### Formation energy and mean nearest-neighbour distance of selected crystals of space group I4/mmm

For 9 crystals of space group I4/mmm I calculated formation energy and mean nearest-neighbour distance with SevenNet-0. The runs were done in SevenNet, and the results are in the table. Mean atomic mass is fixed by composition and is listed for reference, not as a result.

| crystal | mean atomic mass (u) | formation energy (eV/atom) | mean nearest-neighbour distance (Å) |
|---|---|---|---|
| W2Mo | 154.5 | -0.031 | 2.7541 |
| Ta3Cu2 | 134.0 | 0.025 | 2.7107 |
| Ta2Mo3 | 129.9 | -0.247 | 2.7616 |
| Sn3Te2Se | 115.1 | -0.353 | 3.0593 |
| La2BiO2 | 103.8 | -2.723 | 2.6469 |
| HfNi2Si2 | 70.4 | -0.778 | 2.3885 |
| Hf2TiO6 | 55.6 | -3.276 | 2.1558 |
| Ba2SrCaZr4O12 | 48.0 | -3.215 | 2.2715 |
| Sr3Zr2O7 | 46.4 | -3.151 | 2.2211 |

In most cases, the crystal with the higher mean atomic mass also has the higher formation energy. Compare Hf2TiO6 with Sr3Zr2O7: mean atomic mass 55.6 u against 46.4 u, so Hf2TiO6 has the higher mean atomic mass. Its formation energy, -3.276 eV/atom, is still lower than the -3.151 eV/atom of Sr3Zr2O7. For the 4 entries that contain oxygen, the average formation energy comes to -3.091 eV/atom, and for the remainder to -0.277 eV/atom. Formation energy ranges from -3.276 eV/atom for Hf2TiO6 to 0.025 eV/atom for Ta3Cu2.